# Sheets that contain tin compared by layer spacing and mean nearest-neighbour distance

Tabulated are calculated layer spacing and mean nearest-neighbour distance (CHGNet 0.3.0+D3(BJ), the chgnet package) for 7 sheets that contain tin.

| crystal | form | layer spacing (Å) | mean nearest-neighbour distance (Å) |
|---|---|---|---|
| SnSe2 | 3 layers | 5.9501 | 2.7265 |
| SnSeS | 2 layers | 5.8163 | 2.6298 |
| SnS2 | 3 layers | 5.7675 | 2.5800 |
| ZrSnS4 | 2 layers | 5.6902 | 2.5645 |
| Zr2PtSnS8 | 2 layers | 5.5226 | 2.4766 |
| SnO | 2 layers | 5.6553 | 2.1521 |
| SnO2 | 2 layers | 4.5900 | 2.1156 |

- The layer spacing is largest for SnSe2, at 5.9501 Å, and smallest for SnO2, at 4.5900 Å.
- Where the mean nearest-neighbour distance is larger, the layer spacing is usually larger too.
- One departure: Zr2PtSnS8 exceeds SnO in mean nearest-neighbour distance (2.4766 Å against 2.1521 Å), while its layer spacing of 5.5226 Å is smaller than the 5.6553 Å of SnO.